### Band gaps of crystals of four elements

We used the unnamed code with B3LYP to calculate the band gaps of 8 crystals of four elements, and the table summarizes what came out. Before the calculations, the structures were relaxed with a different method, PBEsol. The mean atomic mass is not a result of the calculations but follows directly from the formula.

```
crystal            mean atomic mass (u)  band gap (eV)
Sr2TiGeO6 (Fm-3m)                  39.2          4.734
Ca2Ti2MnO8 (C2/m)                  27.6          4.383
ZrHfTi2O8 (C222)                   41.1          4.030
BaSrTi2O6 (Fm-3m)                  41.7          3.634
Li2BiAsO6 (R3)                     39.4          3.442
YSc3InN5 (I4mm)                    40.9          1.656
YSc3GaN5 (I4mm)                    36.4          1.625
YSc3AlN5 (I4mm)                    32.1          1.565
```

The band gap is largest for Sr2TiGeO6 (4.734 eV) and smallest for YSc3AlN5 (1.565 eV). The band gap does not follow the mean atomic mass in any evident way here. For the 5 crystals that contain oxygen, the mean band gap comes to 4.045 eV, and for the rest it comes to 1.615 eV.